Below you will find 9 potassium vacancies. Their outward shift of the neighbours, defect formation energy and maximum gap near the Fermi level were computed with r2SCAN in VASP.

```
crystal   crystal structure                                     defect  mean outward shift of neighbours (Å)  defect formation energy (eV)  max. gap near the Fermi level (eV)
K3TaO8                I-42m  K vacancy (4-fold site), cell of 23 atoms                                  0.01                           4.6                               3.814
KTaO3      cubic perovskite                K vacancy, cell of 39 atoms                                  0.03                           4.9                               2.658
K2PdCl4              P4/mmm                K vacancy, cell of 27 atoms                                  0.06                           5.0                               1.748
K2NaAlF6              Fm-3m                K vacancy, cell of 39 atoms                                  0.09                           7.4                               8.274
KPt2Se3                R-3m                K vacancy, cell of 23 atoms                                 -0.04                           3.2                               1.029
K2TaNbO6              Fm-3m                K vacancy, cell of 39 atoms                                  0.02                           4.8                               2.486
KPt2S3                 R-3m                K vacancy, cell of 23 atoms                                 -0.01                           3.3                               1.371
KSnAs                P6_3mc                K vacancy, cell of 23 atoms                                  0.00                           1.9                               0.671
KCl               rock salt                K vacancy, cell of 31 atoms                                  0.11                           5.9                               5.897
```

The K vacancy in K2NaAlF6 comes out on top in defect formation energy, at 7.4 eV, while the K vacancy in KSnAs sits at the bottom with 1.9 eV. On the whole, a higher defect formation energy goes with a larger outward shift of the neighbours in this table. Expect some exceptions. The tendency does not hold for the K vacancy in K2NaAlF6 and the K vacancy in KCl. The defect formation energy of the K vacancy in K2NaAlF6 is 7.4 eV and that of the K vacancy in KCl is 5.9 eV, but the outward shift of the neighbours of the K vacancy in K2NaAlF6 (0.09 Å) is smaller than that of the K vacancy in KCl (0.11 Å). For the defect energies, atoms are exchanged with the pure elements, and the defects are neutral.